The table below covers 9 crystals of three elements and gives the volume per atom, density and minimum direct gap of each. PBE+U calculations in GPAW 26.7.0 supply every value.

<table>
<tr><th>crystal</th><th>volume per atom (Å³)</th><th>density (g/cm³)</th><th>minimum direct gap (eV)</th></tr>
<tr><td>PbClF (half-Heusler)</td><td>24.01</td><td>6.0</td><td>4.1</td></tr>
<tr><td>GaCuS2 (P6_3/mmc)</td><td>20.10</td><td>4.1</td><td>1.0</td></tr>
<tr><td>WMoO6 (P4mm)</td><td>14.44</td><td>5.4</td><td>0.2</td></tr>
<tr><td>TaNbO5 (Pm)</td><td>14.07</td><td>6.0</td><td>2.5</td></tr>
<tr><td>TaSbO5 (Pm)</td><td>14.06</td><td>6.5</td><td>1.9</td></tr>
<tr><td>ZnCdF4 (Cmmm)</td><td>13.97</td><td>5.0</td><td>3.0</td></tr>
<tr><td>MoTeO6 (P4mm)</td><td>13.88</td><td>4.8</td><td>1.3</td></tr>
<tr><td>MgCdF4 (Cmmm)</td><td>13.61</td><td>4.3</td><td>4.3</td></tr>
<tr><td>AlAuO2 (R-3m)</td><td>11.63</td><td>9.1</td><td>2.0</td></tr>
</table>

Across these crystals, the volume per atom and the minimum direct gap do not relate in any obvious pattern. AlAuO2 shows the smallest volume per atom (11.63 Å³), while PbClF shows the largest (24.01 Å³).